# Crystals of space group P-4m2: formation energy and Debye temperature

This table covers 9 crystals of space group P-4m2. Its columns give the formation energy and Debye temperature. The numbers come from SevenNet-0 calculations run in SevenNet.

| crystal | formation energy (eV/atom) | elastic Debye temperature (K) |
|---|---|---|
| CuSbTe2 | -0.09 | 90.3 |
| CuPTe2 | 0.07 | 117.6 |
| In2SbAs | -0.16 | 163.3 |
| CrPt2W5 | -0.13 | 243.1 |
| Al2SbP | -0.35 | 305.2 |
| MgZnCd2O4 | -1.53 | 316.9 |
| MnFeCo3Ni3 | 0.02 | 350.9 |
| VAl2Mo5 | -0.25 | 424.4 |
| InBN2 | 0.00 | 471.0 |

Let us start with the formation energy. CuPTe2 has the highest formation energy in the table, at 0.07 eV/atom. MgZnCd2O4 has the lowest, at -1.53 eV/atom. We looked for a connection between the Debye temperature and the formation energy. In this table, none is clearly visible.